### Calculated mean nearest-neighbour distance and elastic constant C33 of elemental crystals

The table below lists the mean nearest-neighbour distance and elastic constant C33 of 11 elemental crystals, as calculated with PBEsol in GPAW.

| crystal | mean nearest-neighbour distance (Å) | C33 (GPa) |
|---|---|---|
| Ca (P6_3/mmc) | 3.85 | 42.75 |
| Ca (I4/mmm) | 3.75 | 22.57 |
| Hg (I4/mmm) | 3.15 | 30.21 |
| Mg (I4/mmm) | 3.08 | 49.53 |
| Sn (I4_1/amd) | 3.01 | 98.47 |
| Sb (R-3m) | 2.92 | 52.99 |
| Cd (I4/mmm) | 2.89 | 148.95 |
| Nb (P6/mmm) | 2.65 | 377.47 |
| Ni (hcp) | 2.45 | 406.88 |
| Se (P3_121) | 2.44 | 105.30 |
| Se (P3_221) | 2.44 | 104.90 |

As a rule, though not without exceptions, the crystals with the higher elastic constant C33 are those with the smaller mean nearest-neighbour distance. This does not hold for Nb and Se (P3_221). The elastic constant C33 is 377.47 GPa for Nb and 104.90 GPa for Se (P3_221), whereas the mean nearest-neighbour distance is 2.65 Å for Nb and 2.44 Å for Se (P3_221), so that the mean nearest-neighbour distance of Nb is larger.